**Crystals of space group P-1 that contain hydrogen: band gap and volume per atom**

Calculations with PBE in the unnamed plane-wave code supplied the band gap and volume per atom for the 7 crystals of space group P-1 that contain hydrogen listed here. Unlike the other columns, the mean atomic mass was not calculated but derived from each formula.

```
crystal   band gap (eV)  volume per atom (Å³)  mean atomic mass (u)
Al2H               0.00                  14.7                  18.3
Hg3H2              1.66                  26.1                 120.8
Hg3H               0.00                  22.4                 150.7
AlH5               0.25                   7.2                   5.3
H6C3NO             4.42                   9.5                   6.6
AlGeSbH2           0.00                  16.7                  44.7
Be2H               0.00                   7.0                   6.3
```

The largest volume per atom in the table belongs to Hg3H2 (26.1 Å³), the smallest to Be2H (7.0 Å³). A larger volume per atom usually goes along with a higher mean atomic mass, although the pattern is not strict. The trend fails for Hg3H2 against Hg3H: Hg3H2 leads in volume per atom (26.1 Å³ against 22.4 Å³), but its mean atomic mass is lower (120.8 u against 150.7 u).